### Crystals of space group Pmmn and their volume per atom and net spin moment per atom

This section reports the volume per atom and net spin moment per atom of 15 crystals of space group Pmmn. The values were computed at the PBE+U level using VASP. The mean atomic mass is not a calculated result. It follows directly from the chemical formula.

| crystal | volume per atom (Å³) | net moment per atom (μB) | mean atomic mass (u) |
|---|---|---|---|
| CaMgCr4O8 | 11.7 | 0.0 | 29 |
| BaMn4O9 | 11.9 | 0.9 | 36 |
| GdCo8P5 | 12.1 | 0.6 | 56 |
| LiNbV2O8 | 12.6 | 0.0 | 27 |
| KMnCoO4 | 13.0 | 0.4 | 31 |
| V2CdO5 | 13.3 | 0.0 | 37 |
| EuTi4O9 | 13.4 | 0.5 | 35 |
| BaCrNiO4 | 13.8 | 0.6 | 45 |
| EuReBC | 14.4 | 1.7 | 90 |
| RbKCo2F8 | 15.3 | 0.0 | 33 |
| EuAlClF4 | 15.7 | 1.0 | 41 |
| BaV3O7 | 15.7 | 0.3 | 37 |
| EuIn6Ni3 | 20.6 | 0.7 | 102 |
| K5VO4 | 20.9 | 0.2 | 31 |
| GdNi3Sn6 | 21.0 | 0.7 | 105 |

The 4 crystals that contain europium have a mean net spin moment per atom of 1.0 μB. For the others, the mean is 0.3 μB. A larger net spin moment per atom usually goes together with a higher mean atomic mass in this table. The tendency does not hold for KMnCoO4 and V2CdO5: KMnCoO4 has the larger net spin moment per atom, 0.4 μB against 0.0 μB, but a lower mean atomic mass, 31 u against 37 u.